Listed here are 13 crystals that contain palladium together with their Fermi velocity, density of states near the Fermi level and net spin moment per atom, each calculated with LDA (VWN) in FLEUR MaX-R8.1. The structures used here are those obtained from a relaxation with PBE.

| crystal | structure | mean Fermi velocity (×10⁵ m/s) | DOS within 0.2 eV of the Fermi level (states/eV per atom) | net moment per atom (μB) |
|---|---|---|---|---|
| MnPd | R-3m | 4.55 | 0.769 | 2.1 |
| Mn2ZnPd | P4/mmm | 4.08 | 0.669 | 1.9 |
| FePd | R-3m | 3.64 | 0.935 | 1.6 |
| Co2Pd | CdI2 type | 3.60 | 0.920 | 1.2 |
| CoPd | R-3m | 3.30 | 1.207 | 1.1 |
| Co2CuPd | P4mm | 3.17 | 0.931 | 0.9 |
| FeNiPdPt | Pmmm | 2.82 | 0.926 | 1.1 |
| NiPd | R-3m | 2.70 | 1.739 | 0.5 |
| FePdRh2 | P4mm | 2.67 | 1.502 | 0.7 |
| MnCoPdPt | Pmmm | 2.64 | 1.321 | 1.4 |
| Ni2PdPt | P2/m | 2.45 | 1.704 | 0.5 |
| CoAgPdPt | Pmmm | 2.35 | 1.550 | 0.6 |
| CoNiPd | P-6m2 | 2.02 | 1.365 | 1.0 |

With values of 0.935 states/eV per atom and 0.931 states/eV per atom, FePd and Co2CuPd hardly differ in density of states near the Fermi level. Their net spin moment per atom, however, is 1.6 μB and 0.9 μB respectively. Crystals with a higher density of states near the Fermi level tend to have a smaller net spin moment per atom. The tendency does not hold for MnCoPdPt and Co2CuPd. Although the density of states near the Fermi level of MnCoPdPt is higher (1.321 states/eV per atom, compared with 0.931 states/eV per atom), its net spin moment per atom of 1.4 μB is larger than the 0.9 μB of Co2CuPd.

Calculations of this kind do not establish whether all of these crystals can be made, and some of them exist only on paper.